**Volume per atom and density computed for crystals of space group Pmm2**

Below are the volume per atom and density of 10 crystals of space group Pmm2. The calculations used LDA as implemented in SIESTA. The mean atomic mass was obtained from the formula and is not an output of the runs.

```
crystal,volume per atom (Å³),density (g/cm³),mean atomic mass (u)
BaLi4MgSi2,19.88,2.564,31
ZrTi2VSi8,13.95,4.590,39
ZrTi2NbSi8,14.42,4.843,42
HfTi3V2N6,9.27,7.584,42
ZrTi2TaSi8,14.38,5.703,49
NbMo3S8,17.18,5.134,53
ZrHfV2Si2Ge2,15.54,7.652,72
NiAg5Sn2,16.60,10.447,104
Ag5PdSn2,17.12,10.705,110
WMo3Te8,24.17,8.546,124
```

There is a tendency for the density to be higher when the mean atomic mass is higher. NbMo3S8 and HfTi3V2N6 go against this tendency. NbMo3S8 has the higher mean atomic mass (53 u against 42 u), yet its density is lower: 5.134 g/cm³ against 7.584 g/cm³. Comparing NbMo3S8 with HfTi3V2N6, the heavier atoms point to a higher density for NbMo3S8. The larger volume per atom of NbMo3S8, 17.18 Å³ against 9.27 Å³, reverses this and makes NbMo3S8 the less dense crystal. The 5 crystals that contain silicon have a mean density of 5.070 g/cm³, the others a mean of 8.483 g/cm³.